**Crystals of space group Pnnm: volume per atom, minimum optical phonon frequency and maximum zone-centre phonon frequency without LO shift**

This memo covers 14 crystals of space group Pnnm. Their volume per atom, minimum optical phonon frequency and maximum zone-centre phonon frequency without LO shift were calculated with UPET 0.3.1 using PET-OMAD-S, and the results are tabulated below.

```
crystal	volume per atom (Å³)	min. optical phonon at Γ (cm⁻¹)	max. phonon at Γ, no LO shift (cm⁻¹)
WMoN2	9.9	-150.9	635
FeS2	13.0	199.4	459
RuP2	14.3	165.2	508
CaI2	39.7	29.7	185
PtGe2	17.4	64.3	234
CaCl2	27.7	47.4	246
LiAgS2	17.5	50.2	326
SiC	10.8	185.0	949
MgCl2	21.4	47.4	314
CaBr2	31.9	35.3	206
OsS2	15.2	130.3	500
SrCl2	32.5	46.2	230
FeTe2	20.6	102.6	263
RuAs2	16.6	121.7	298
```

Crystals whose maximum zone-centre phonon frequency without LO shift is higher mostly show a smaller volume per atom. MgCl2 and PtGe2 are an exception: the maximum zone-centre phonon frequency without LO shift of MgCl2 is higher (314 cm⁻¹ against 234 cm⁻¹), but its volume per atom of 21.4 Å³ is larger than that of PtGe2 (17.4 Å³).

LiAgS2 and RuAs2 should be flagged as well. In spite of the higher maximum zone-centre phonon frequency without LO shift of LiAgS2 (326 cm⁻¹, compared with 298 cm⁻¹ for RuAs2), the volume per atom of LiAgS2 is larger, at 17.5 Å³ against 16.6 Å³. At the top of the range for volume per atom is CaI2, with 39.7 Å³. At the bottom is WMoN2, with 9.9 Å³. In the table of phonon frequencies, a negative value denotes an imaginary frequency. Where one appears, the structure is not stable in this form.